Calculated Young's modulus, mean nearest-neighbour distance and density of crystals of space group P-6m2

The Young's modulus, mean nearest-neighbour distance and density of 13 crystals of space group P-6m2 are given below. These values come from calculations with PBEsol in GPAW. The mean atomic masses require no calculation. They are taken from the formulas.

\begin{tabular}{lrrrr}
\hline
crystal & Young's modulus (GPa) & mean nearest-neighbour distance (Å) & density (g/cm³) & mean atomic mass (u) \\
\hline
Na3Li3Sb2 & 34 & 2.920 & 2.836 & 41.7 \\
Na6BiSb & 30 & 3.120 & 3.283 & 58.6 \\
SrCaO2 & 133 & 2.455 & 4.392 & 39.9 \\
SiSn & 94 & 2.479 & 4.548 & 73.4 \\
Y4P2Se3 & 52 & 2.776 & 4.674 & 72.7 \\
Y2CuAgO4 & 90 & 2.009 & 5.512 & 51.7 \\
TiTaSi2 & 176 & 2.651 & 7.802 & 71.2 \\
Ba2AuPtAs2 & 84 & 2.827 & 8.633 & 136.1 \\
VReB4 & 534 & 1.916 & 8.808 & 46.7 \\
ZrMo3N4 & 361 & 2.140 & 8.814 & 54.4 \\
Al2CuPt & 138 & 2.577 & 9.089 & 78.1 \\
RuMoGe & 268 & 2.551 & 10.447 & 89.9 \\
NiPtRu2 & 285 & 2.563 & 14.367 & 114.0 \\
\hline
\end{tabular}

Look at the column for the Young's modulus. Its largest entry, 534 GPa, is that of VReB4. Its smallest entry, 30 GPa, is that of Na6BiSb. The Young's modulus and the density go roughly hand in hand here. A higher Young's modulus generally comes with a higher density.

SrCaO2 and Ba2AuPtAs2 run against this tendency. Although SrCaO2 has the higher Young's modulus (133 GPa, compared with 84 GPa for Ba2AuPtAs2), its density of 4.392 g/cm³ is lower than the 8.633 g/cm³ of Ba2AuPtAs2. We find the same kind of exception for VReB4 and RuMoGe. Here VReB4 has the higher Young's modulus, 534 GPa compared with 268 GPa. Its density should then follow the tendency. Instead, the density of VReB4 is lower, at 8.808 g/cm³ compared with 10.447 g/cm³ for RuMoGe.